### Tabulated density of states near the Fermi level and mean nearest-neighbour distance for films with (10-10) faces that contain titanium

The table that follows gives calculated values of density of states near the Fermi level and mean nearest-neighbour distance for 11 films with (10-10) faces that contain titanium. All calculations were run in GPAW with PBE.

\begin{tabular}{lrrrr}
\hline
crystal & crystal structure & film & DOS within 0.2 eV of the Fermi level (states/eV per atom) & mean nearest-neighbour distance (Å) \\
\hline
Ti2CrN3(10-10) & P-3m1 & 10.4 Å & 0.44 & 1.98 \\
TiMoC2(10-10) & R-3m & 5.3 Å & 0.54 & 1.99 \\
TiNbC2(10-10) & R-3m & 5.4 Å & 0.63 & 2.02 \\
HfTi2C3(10-10) & P-3m1 & 5.5 Å & 0.73 & 2.02 \\
TiTaB2(10-10) & R-3m & 5.6 Å & 0.53 & 2.08 \\
TiWN2(10-10) & P-3m1 & 7.4 Å & 0.54 & 2.09 \\
Ti2Nb4C3(10-10) & – & 8 Å, Ti at the surface & 0.88 & 2.13 \\
TiCrS2(10-10) & P-3m1 & 11.7 Å & 0.63 & 2.41 \\
Ti9Mo2(10-10) & – & 14 Å, Mo at the surface & 1.31 & 2.59 \\
Ti9Ta2(10-10) & – & 14 Å, Ta at the surface & 1.20 & 2.66 \\
Ti(10-10) & – & 14 Å, Ti at the surface & 1.21 & 2.66 \\
\hline
\end{tabular}

A larger mean nearest-neighbour distance generally goes along with a higher density of states near the Fermi level in this table. A comparison of TiWN2(10-10) with HfTi2C3(10-10) runs the other way. With 2.09 Å against 2.02 Å, the mean nearest-neighbour distance of TiWN2(10-10) is larger, while its density of states near the Fermi level, 0.54 states/eV per atom against 0.73 states/eV per atom, is lower.